Table of degree of spin polarisation near the Fermi level and net spin moment per atom for crystals of three elements

For 13 crystals of three elements, we report the degree of spin polarisation near the Fermi level and net spin moment per atom as obtained from calculations with SCAN, run in VASP 6.6.1. The crystal structures used here had already been relaxed with PBEsol before these calculations were run. The mean atomic mass listed here follows from the formula and is therefore independent of the calculations.

```
crystal            degree of spin polarisation (%)  net moment per atom (μB)  mean atomic mass (u)
Fe2NiRu (P4/mmm)                              12.2                       1.8                    68
Fe6CoNi (Amm2)                                20.6                       2.4                    57
Co6WMo (P-6m2)                                22.1                       0.4                    79
MnFe2Ni (P2/m)                                32.4                       2.2                    56
Fe2GeO (Cmmm)                                 37.1                       1.4                    50
CrRuAs2 (Pmc2_1)                              44.1                       0.7                    76
BaMn2Bi2 (I4/mmm)                             51.4                       1.8                   133
VPtTe4 (P-3m1)                                55.8                       0.3                   126
Co2NiPt (Cmmm)                                58.1                       1.2                    93
CrAlFe2 (Heusler)                             99.9                       0.2                    48
RbVO2 (P4/mmm)                               100.0                       0.5                    42
TiVO4 (Cmmm)                                 100.0                       0.2                    27
TiAlO3 (R-3)                                 100.0                       0.2                    25
```

The mean degree of spin polarisation near the Fermi level is 84.3 % among the 4 crystals that contain oxygen and 44.1 % among the rest. As a rule, though not without exceptions, the crystals whose net spin moment per atom is larger are those whose degree of spin polarisation near the Fermi level is lower. Set against Co6WMo, BaMn2Bi2 breaks the pattern: with 1.8 μB its net spin moment per atom is larger than the 0.4 μB of Co6WMo, but with 51.4 % its degree of spin polarisation near the Fermi level is higher than the 22.1 % of Co6WMo.